## Computed ionisation energy, minimum direct gap and electron affinity of single layers

Calculations with TPSS in VASP gave the ionisation energy, minimum direct gap and electron affinity of 13 single layers, which are listed in the table. Before these calculations, all structures were relaxed with PBEsol.

\begin{tabular}{lrrr}
\hline
crystal & ionisation energy (eV) & minimum direct gap (eV) & electron affinity (eV) \\
\hline
InCl & 5.173 & 2.8 & 2.36 \\
InBr & 4.920 & 2.4 & 2.50 \\
InI & 4.662 & 2.1 & 2.56 \\
GaBiS3 & 6.071 & 2.1 & 4.17 \\
PbS & 4.353 & 1.7 & 2.61 \\
Bi2S3 & 5.910 & 1.7 & 4.27 \\
BiSbS3 & 5.843 & 1.7 & 4.27 \\
BiAsS3 & 5.862 & 1.6 & 4.40 \\
GeS & 4.528 & 1.5 & 3.14 \\
PdSeO3 & 5.304 & 1.5 & 3.99 \\
Sb2S3 & 5.377 & 1.4 & 4.07 \\
BiPS3 & 5.616 & 1.1 & 4.78 \\
As2Se3 & 5.149 & 1.0 & 4.32 \\
\hline
\end{tabular}

Where the electron affinity was larger, the minimum direct gap was mostly smaller. An example that did not follow was Bi2S3 against GeS. The electron affinity was 4.27 eV for Bi2S3 and 3.14 eV for GeS, yet the minimum direct gap of Bi2S3 (1.7 eV) was larger than that of GeS (1.5 eV). At the two ends of the range of minimum direct gap stood InCl with 2.8 eV and As2Se3 with 1.0 eV.